For 9 crystals that contain titanium, we report the volume per atom and density as obtained from calculations with PET-OMat-S, run in UPET 0.3.1. No calculation is needed for the mean atomic mass, which is obtained from the composition given by the formula.

| crystal | structure | volume per atom (Å³) | density (g/cm³) | mean atomic mass (u) |
|---|---|---|---|---|
| TiTa2NbN4 | P3m1 | 10.52 | 11.026 | 69.8 |
| Ti2Ta2VN5 | P-6m2 | 10.06 | 9.546 | 57.9 |
| Ti3SiSe8 | C2/m | 21.80 | 5.101 | 67.0 |
| Ti3SnO8 | C2/m | 11.18 | 4.829 | 32.5 |
| ZrHfTi6Si8 | Cmmm | 15.51 | 5.230 | 48.8 |
| TiMoN2 | Cc | 10.00 | 7.136 | 43.0 |
| Ti2AlGa | Pmmm | 15.97 | 5.001 | 48.1 |
| BaSrTiSnO6 | I-4 | 13.48 | 6.004 | 48.8 |
| TiSnC2 | R-3m | 11.96 | 6.616 | 47.6 |

The densities and volumes per atom in the table broadly move in opposite directions, so that a crystal with a higher density usually has a smaller volume per atom. One departure from this trend is ZrHfTi6Si8: its density of 5.230 g/cm³ is higher than that of Ti3SnO8 (4.829 g/cm³), yet its volume per atom, 15.51 Å³, is larger than the 11.18 Å³ of Ti3SnO8. The higher density of ZrHfTi6Si8 despite its larger volume per atom comes down to atomic mass alone. Its atoms weigh 48.8 u on average, compared with 32.5 u for Ti3SnO8, and because density is mean atomic mass over volume per atom, the heavier atoms outweigh the extra room. The density is highest for TiTa2NbN4, with 11.026 g/cm³, and lowest for Ti3SnO8, with 4.829 g/cm³. Averaged over the 3 crystals that contain nitrogen, the density is 9.236 g/cm³. For the remaining crystals the mean is 5.463 g/cm³.